**Table of density and mean nearest-neighbour distance for crystals that contain niobium**

This table gives density and mean nearest-neighbour distance for 14 crystals that contain niobium. Calculations done in the unnamed code at the r2SCAN level.

```
crystal	structure	density (g/cm³)	mean nearest-neighbour distance (Å)
Sr5CaNb2O8	I4/mmm	5.57	2.43
Ta4NbC5	P-6m2	12.64	2.27
HfTaNbC3	I4mm	11.69	2.24
HfTa2NbC4	C2/m	12.36	2.23
HfNbC	Cm	10.39	2.21
TiNbC2	P4/mmm	6.38	2.20
Ta3Nb4VC6N2	Cm	9.96	2.19
Zr2Ti2NbWN6	P3m1	8.32	2.18
Ta3Nb3C4	P3m1	10.82	2.17
NbO2	P4_2/mnm	5.87	2.01
NbRuO4	I-4m2	5.79	2.00
LiNb2AgN3F3	C2	5.18	1.95
LiNbO3	P2_1/c	4.09	1.90
LiNbF3	P6_3/mmc	2.97	1.87
```

Where the mean nearest-neighbour distance is larger, the density is mostly higher as well. One case that does not fit: Sr5CaNb2O8 against Ta3Nb3C4. The mean nearest-neighbour distance of Sr5CaNb2O8 is larger (2.43 Å against 2.17 Å). Its density is lower (5.57 g/cm³ against 10.82 g/cm³).